For 13 crystals that contain gallium, density, formation energy and volume per atom were calculated with SevenNet-0+D3(BJ) in SevenNet and are given in the table. Unlike the other columns, the mean atomic mass followed directly from the formula. It remains open from these calculations whether all the crystals can be made. Several are only hypothetical.

\begin{tabular}{lrrrr}
\hline
crystal & density (g/cm³) & formation energy (eV/atom) & mean atomic mass (u) & volume per atom (Å³) \\
\hline
GaIn6Sb7 (R3) & 5.602 & -0.04 & 115.07 & 34.11 \\
BaGa2O4 (P6\_322) & 4.988 & -2.29 & 48.68 & 16.21 \\
InGaZnO4 (R3m) & 6.238 & -1.74 & 44.85 & 11.94 \\
GaIn4Sb3As2 (Cm) & 5.607 & -0.09 & 104.41 & 30.92 \\
Ga2CuAgO4 (P-6m2) & 6.675 & -1.34 & 46.86 & 11.66 \\
AlGa3P4 (Cm) & 3.705 & -0.45 & 45.01 & 20.17 \\
Ba2Al3GaO8 (P3) & 4.273 & -2.93 & 39.52 & 15.36 \\
Y3Ga2In3N8 (Cm) & 7.059 & -0.68 & 53.92 & 12.68 \\
Sc2AlGaO6 (R3) & 4.545 & -3.07 & 28.26 & 10.32 \\
Al2GaInN4 (P-42m) & 5.112 & -0.87 & 36.82 & 11.96 \\
Ga8Se7S (P3m1) & 4.865 & -0.59 & 71.42 & 24.38 \\
Al3GaO6 (R3) & 4.602 & -2.84 & 24.67 & 8.90 \\
AlGa3B2P6 (Pm) & 3.646 & -0.28 & 36.97 & 16.84 \\
\hline
\end{tabular}

In formation energy, the table spanned −3.07 eV/atom (Sc2AlGaO6) to −0.04 eV/atom (GaIn6Sb7). A tendency showed between formation energy and volume per atom: the two mostly rose together.

The comparison of Ga2CuAgO4 with Ba2Al3GaO8 ran the other way. With −1.34 eV/atom against −2.93 eV/atom, Ga2CuAgO4 had the higher formation energy, yet its volume per atom of 11.66 Å³ was smaller than the 15.36 Å³ of Ba2Al3GaO8. The tendency also failed for Al2GaInN4 compared with BaGa2O4: the formation energy was −0.87 eV/atom for Al2GaInN4 and −2.29 eV/atom for BaGa2O4, so Al2GaInN4 had the higher formation energy, but the volume per atom of Al2GaInN4 (11.96 Å³) was smaller than that of BaGa2O4 (16.21 Å³). Averaged over the 6 crystals that contain oxygen, the formation energy was −2.37 eV/atom. For the rest it was −0.43 eV/atom.